The table below lists the calculated band gap and formation energy of 9 crystals that contain chlorine. All values were obtained with PBE in VASP.

| crystal | structure | band gap (eV) | formation energy (eV/atom) |
|---|---|---|---|
| Li2NCl | P-6m2 | 0.000 | -1.0195 |
| CsSnICl2 | P4/mmm | 0.512 | -1.3249 |
| Pb2SbCl | P3m1 | 0.434 | -0.4046 |
| Na4CaTe2Cl2 | I4/mmm | 1.109 | -1.3654 |
| CaPb2Cl6 | I4/mmm | 2.476 | -1.4382 |
| K2NCl | P-6m2 | 0.000 | -0.8814 |
| Mg4Cd2P2I5Cl | I4/mmm | 0.000 | -0.6476 |
| Na2V3Cl8 | R-3m | 1.262 | -1.3834 |
| AlCl3 | ReO3 type | 0.582 | -1.2352 |

Among these crystals, Pb2SbCl has the highest formation energy, at -0.4046 eV/atom, and CaPb2Cl6 the lowest, at -1.4382 eV/atom. Crystals with a higher formation energy tend, on the whole, to have a smaller band gap. The tendency does not hold everywhere. For Pb2SbCl, the formation energy is -0.4046 eV/atom, above the -1.0195 eV/atom of Li2NCl, but the band gap of Pb2SbCl, 0.434 eV, is larger than that of Li2NCl, 0.000 eV.